**Computed elastic constant C33, elastic constant C12 and shear modulus of crystals of four elements**

This memo covers 20 crystals of four elements. For each one the table gives elastic constant C33, elastic constant C12 and shear modulus, as calculated with PBEsol in the unnamed plane-wave code.

<table>
<tr><th>crystal</th><th>C33 (GPa)</th><th>C12 (GPa)</th><th>shear modulus (GPa)</th></tr>
<tr><td>Nb2WCN2 (P3m1)</td><td>823</td><td>238</td><td>234.99</td></tr>
<tr><td>TiMoCN (P4mm)</td><td>613</td><td>288</td><td>165.58</td></tr>
<tr><td>HfRuWC (P-6m2)</td><td>513</td><td>170</td><td>120.59</td></tr>
<tr><td>Mn6AlAuC2 (P4/mmm)</td><td>380</td><td>107</td><td>114.90</td></tr>
<tr><td>TiTaNbRu3 (P4mm)</td><td>341</td><td>146</td><td>92.33</td></tr>
<tr><td>Al3B2AsP4 (R3m)</td><td>246</td><td>51</td><td>57.25</td></tr>
<tr><td>MgZnSn2O6 (R3)</td><td>219</td><td>136</td><td>63.48</td></tr>
<tr><td>AlGaAg2S4 (P3m1)</td><td>195</td><td>56</td><td>31.19</td></tr>
<tr><td>InCuAuSb (P3m1)</td><td>172</td><td>83</td><td>33.24</td></tr>
<tr><td>Mg8TeSe4S3 (R-3m)</td><td>125</td><td>36</td><td>44.87</td></tr>
<tr><td>Ga3CuP2Se2 (P-4m2)</td><td>114</td><td>34</td><td>39.65</td></tr>
<tr><td>PtSn3SeS7 (R3m)</td><td>104</td><td>21</td><td>27.55</td></tr>
<tr><td>MgCu2SiS4 (I-42m)</td><td>102</td><td>77</td><td>30.14</td></tr>
<tr><td>MgBePb2As4 (I-4)</td><td>80</td><td>43</td><td>23.15</td></tr>
<tr><td>Mg2AlAgS4 (I-42m)</td><td>76</td><td>58</td><td>19.46</td></tr>
<tr><td>Mg2Cd2TeSe3 (R3m)</td><td>74</td><td>36</td><td>14.35</td></tr>
<tr><td>Mg3TeSeS (P3m1)</td><td>74</td><td>37</td><td>13.79</td></tr>
<tr><td>CdAu2SiTe4 (I-42m)</td><td>64</td><td>48</td><td>16.26</td></tr>
<tr><td>Mg2CdHgTe4 (P3m1)</td><td>63</td><td>33</td><td>12.30</td></tr>
<tr><td>SrMg2ZnIn (I4mm)</td><td>60</td><td>38</td><td>13.23</td></tr>
</table>

Nb2WCN2 comes out on top for shear modulus with 234.99 GPa, while Mg2CdHgTe4 sits at the bottom with 12.30 GPa. Sorting by elastic constant C33 mostly sorts by shear modulus as well: crystals with a higher elastic constant C33 generally show a higher shear modulus.

Compare AlGaAg2S4 with Mg8TeSe4S3: AlGaAg2S4 has the higher elastic constant C33, 195 GPa against 125 GPa, and still its shear modulus is lower, 31.19 GPa against 44.87 GPa. Crystals that contain carbon (4 of them) average 159.02 GPa in shear modulus, compared with 33.27 GPa for the remainder.